# Bulk modulus and minimum optical phonon frequency in a set of crystals of space group P-3m1

The following table covers 13 crystals of space group P-3m1. Their bulk modulus and minimum optical phonon frequency are not measured values but results of rev-vdW-DF2 calculations that I carried out with VASP.

| crystal | bulk modulus (GPa) | min. optical phonon at Γ (cm⁻¹) |
|---|---|---|
| Al2CdSnO6 | 92.0 | 53 |
| BSbN2 | 69.1 | 10 |
| NiH2O2 | 65.5 | 314 |
| FeH2O2 | 57.7 | 259 |
| MnH2O2 | 51.9 | 220 |
| ReSeS | 47.0 | 20 |
| HfSeS | 36.2 | 22 |
| Mg2Al2Te2S3 | 35.8 | 32 |
| Mg2Ga2Te2S3 | 35.6 | 30 |
| HfSnSe2S2 | 34.9 | 26 |
| SnSeS | 33.0 | 31 |
| Mg2In2Te2S3 | 32.1 | 20 |
| SiH | 24.7 | 384 |

Across this set, the minimum optical phonon frequency gives no reliable indication of the bulk modulus. The bulk modulus is highest for Al2CdSnO6 and lowest for SiH, with values of 92.0 GPa and 24.7 GPa.

Of the crystals in the table, 4 contain oxygen. Their mean bulk modulus is 66.8 GPa, compared with 38.7 GPa for the remaining ones. The bulk modulus decreases steadily along Mg2Al2Te2S3 35.8 GPa, Mg2Ga2Te2S3 35.6 GPa, Mg2In2Te2S3 32.1 GPa, where only one element changes, descending one group.